The table below lists the density, transverse speed of sound and Poisson's ratio of 9 crystals of space group Cm, all calculated with rigid-ion Morse in LAMMPS 22 Jul 2025.

\begin{tabular}{lrrr}
\hline
crystal & density (g/cm³) & transverse speed of sound (km/s) & Poisson's ratio \\
\hline
MgZnSi2O6 & 4.00 & 4.522 & 0.2614 \\
ZnCoO2 & 5.50 & 2.536 & 0.3792 \\
Mg2Ti3SnO10 & 4.08 & 4.261 & 0.2988 \\
CaZrO3 & 4.46 & 2.864 & 0.3471 \\
Sc2SiGeO7 & 3.77 & 4.327 & 0.3096 \\
MnZn5O6 & 5.53 & 2.486 & 0.3848 \\
Mg2ZrTi3O10 & 3.77 & 4.375 & 0.3067 \\
MgZnSiO4 & 3.84 & 2.812 & 0.3823 \\
MgZnSn2O6 & 5.86 & 2.499 & 0.3230 \\
\hline
\end{tabular}

In most cases a higher Poisson's ratio goes with a lower transverse speed of sound. MgZnSiO4 goes against this. Its Poisson's ratio is higher than that of MgZnSn2O6 (0.3823 against 0.3230), yet its transverse speed of sound is higher (2.812 km/s against 2.499 km/s). Of the crystals in the table, MnZn5O6 has the highest Poisson's ratio (0.3848) and MgZnSi2O6 has the lowest Poisson's ratio (0.2614). The 5 crystals that contain magnesium have a mean Poisson's ratio of 0.3144, whereas the others have a mean of 0.3552.